## Table of sheets that contain sulfur with energy above the bulk and effective hole mass

Below are energy above the bulk and effective hole mass for 10 sheets that contain sulfur. All numbers come from our own r2SCAN+D3(BJ) calculations in VASP 6.6.1.

```
crystal	form	energy above the bulk (J/m²)	hole mass (mₑ)
Bi2S3	single layer	0.30	1.44
W2MoSeS5	2 layers	0.47	1.02
Hg3AsSe3SI	single layer	0.36	0.53
ZnPS3	2 layers	0.31	0.49
SnS2	2 layers	0.29	0.45
Sn4Se5S3	single layer	0.29	0.43
Sn3Se5S	single layer	0.29	0.40
Sn4Se7S	single layer	0.30	0.36
HfTiS4	single layer	0.37	0.22
HfSeS	single layer	0.32	0.21
```

The effective hole mass and the energy above the bulk vary here without any clear connection. We split the table: 4 crystals contain tin and average 0.29 J/m² for the energy above the bulk, the remaining ones 0.35 J/m².